Films with (10-11) faces: density of states near the Fermi level and work function

The density of states near the Fermi level and work function of 6 films with (10-11) faces were calculated with CP2K at the LDA level and are collected in the table. The crystal structures had been relaxed beforehand with r2SCAN.

```
crystal,crystal structure,film,DOS within 0.2 eV of the Fermi level (states/eV per atom),work function (eV)
MoB2(10-11),P6/mmm,4.1 Å,0.57,5.397
Ag(10-11),R-3m,9.8 Å,0.28,4.870
ZrO(10-11),P-62m,10.4 Å,0.29,3.508
Ti(10-11),P6/mmm,6.8 Å,1.88,3.929
VB2(10-11),P6/mmm,3.9 Å,0.35,5.293
TiB2(10-11),P6/mmm,12.1 Å,0.26,4.876
```

Across these crystals, the work function shows no clear trend with the density of states near the Fermi level. The work function ranges from 3.508 eV for ZrO(10-11) to 5.397 eV for MoB2(10-11).